Minimum direct gaps for crystals that contain sulfur

The table below lists the minimum direct gaps of 11 crystals that contain sulfur, calculated with LDA in FLEUR MaX-R8.1. Before these calculations, the structures were relaxed with a different method, PBE. The mean atomic mass requires no calculation beyond the formula itself.

<table>
<tr><th>crystal</th><th>structure</th><th>mean atomic mass (u)</th><th>minimum direct gap (eV)</th></tr>
<tr><td>Pb2SeS</td><td>P4/mmm</td><td>131.4</td><td>0.2</td></tr>
<tr><td>Pb2SeS</td><td>Pmmm</td><td>131.4</td><td>0.3</td></tr>
<tr><td>Zn3Cd5SeS7</td><td>P3m1</td><td>66.3</td><td>0.4</td></tr>
<tr><td>Zr3TiS8</td><td>Amm2</td><td>48.2</td><td>0.4</td></tr>
<tr><td>MgHgS2</td><td>P-4m2</td><td>72.3</td><td>0.9</td></tr>
<tr><td>Zn3Pb5SeS7</td><td>P3m1</td><td>96.0</td><td>1.1</td></tr>
<tr><td>Cu3AuSO</td><td>R3m</td><td>72.6</td><td>1.1</td></tr>
<tr><td>Be2TeS</td><td>P-4m2</td><td>44.4</td><td>1.5</td></tr>
<tr><td>Ca2SeS</td><td>P-6m2</td><td>47.8</td><td>2.5</td></tr>
<tr><td>CaS</td><td>rock salt</td><td>36.1</td><td>3.0</td></tr>
<tr><td>MgS</td><td>rock salt</td><td>28.2</td><td>3.4</td></tr>
</table>

As a rule, though not without exceptions, a larger minimum direct gap goes together with a lower mean atomic mass in this table. Compare Zn3Pb5SeS7 with Zn3Cd5SeS7. The minimum direct gap is 1.1 eV for Zn3Pb5SeS7 and 0.4 eV for Zn3Cd5SeS7, so it is larger for Zn3Pb5SeS7, yet the mean atomic mass of Zn3Pb5SeS7, 96.0 u, is higher than the 66.3 u of Zn3Cd5SeS7. Cu3AuSO and Zr3TiS8 do not follow the tendency either. For Cu3AuSO the minimum direct gap is larger (1.1 eV, as opposed to 0.4 eV for Zr3TiS8), whereas its mean atomic mass is higher, 72.6 u compared with 48.2 u. The 3 crystals that contain lead have a mean minimum direct gap of 0.5 eV, against 1.6 eV for the others. Of the crystals listed, MgS has the largest minimum direct gap, at 3.4 eV, while Pb2SeS (P4/mmm) has the smallest, at 0.2 eV.